This section reports calculated mean nearest-neighbour distance and density of states near the Fermi level for 8 films that contain oxygen. All values were obtained with PBEsol as implemented in the unnamed code.

```
crystal,crystal structure,film,mean nearest-neighbour distance (Å),DOS within 0.2 eV of the Fermi level (states/eV per atom)
Li10V3Cr2Al5O20(100),–,"10 Å, Cr at the surface",1.853,0.28
CdCoO2(10-10),R-3m,5.3 Å,1.993,0.57
NbRuO2(110),–,"8 Å, Ru at the surface",2.019,0.67
Nb3W3S2O10(100),–,"10 Å, S at the surface",2.033,0.53
Sr2NbRuO6(100),I4/m,8.4 Å,2.042,0.36
PaSO(110),half-Heusler,10.5 Å,2.304,1.96
Mg2Sc6O(111),Fm-3m,5.2 Å,2.388,1.72
ThAgPO(100),P4/nmm,9.9 Å,2.414,0.12
```

Of the crystals in the table, PaSO(110) has the highest density of states near the Fermi level at 1.96 states/eV per atom, and ThAgPO(100) the lowest at 0.12 states/eV per atom. Sorting the crystals by mean nearest-neighbour distance does not bring out any consistent trend in the density of states near the Fermi level.